# A comparison of volume per atom and density among crystals that contain vanadium

Here we give the volume per atom and density for 9 crystals that contain vanadium. These are calculated values, obtained with SevenNet-l3i5 in SevenNet 0.13.0.

```
crystal   structure  volume per atom (Å³)  density (g/cm³)
VMnB           Fmmm                 9.665              6.7
HfVO4         P-4m2                10.689              7.6
Lu2VCrO6     P4/mmm                11.435              8.0
VCu2BrN2      P-6m2                12.134              6.5
VRuBi2O6     P4/mmm                12.385              8.9
VSi2         P6_422                12.775              4.6
ZrHfV2O8       C222                13.016              5.3
YVO4       I4_1/amd                13.853              4.1
Ba3VO5       I4/mcm                18.323              5.5
```

In this set, a higher density generally comes with a smaller volume per atom, although the relation is not strict. Compare VRuBi2O6 and VMnB. The density of VRuBi2O6 (8.9 g/cm³) is higher than that of VMnB (6.7 g/cm³), but the volume per atom of VRuBi2O6 (12.385 Å³) is larger than that of VMnB (9.665 Å³). The higher density of VRuBi2O6 despite its larger volume per atom comes from its heavier atoms. On average they weigh 67 u, compared with 39 u in VMnB.